Here we give the densities for 8 crystals that contain calcium. These are calculated values, obtained with r2SCAN+D4 in the unnamed code. The mean atomic mass depends only on the formula, so it is not a result of the calculations.

| crystal | structure | density (g/cm³) | mean atomic mass (u) |
|---|---|---|---|
| Ca2MgN2 | Cc | 2.75 | 26.5 |
| CaMg5N4 | C2 | 2.82 | 21.8 |
| CaAl4O7 | C2/c | 2.92 | 21.7 |
| CaMg2N2 | P-3m1 | 2.99 | 23.3 |
| SrCa2O3 | Immm | 3.81 | 36.0 |
| CaCdF4 | P4/mmm | 4.81 | 38.1 |
| CaZn2Sb2 | P-3m1 | 5.48 | 82.9 |
| Ca2AuN | Cmcm | 6.22 | 72.8 |

Sorting the table by density shows the mean atomic mass mostly increasing along with it. The trend has exceptions. CaAl4O7 has a higher density than Ca2MgN2 (2.92 g/cm³ against 2.75 g/cm³), yet its mean atomic mass, 21.7 u, is lower than that of Ca2MgN2, 26.5 u. For Ca2MgN2 the volume per atom is 16.0 Å³, while for CaAl4O7 it is 12.3 Å³. This difference is why Ca2MgN2 is the less dense crystal, even though its atoms are heavier. Ca2AuN has the highest density in the set, at 6.22 g/cm³, while the lowest density belongs to Ca2MgN2, at 2.75 g/cm³.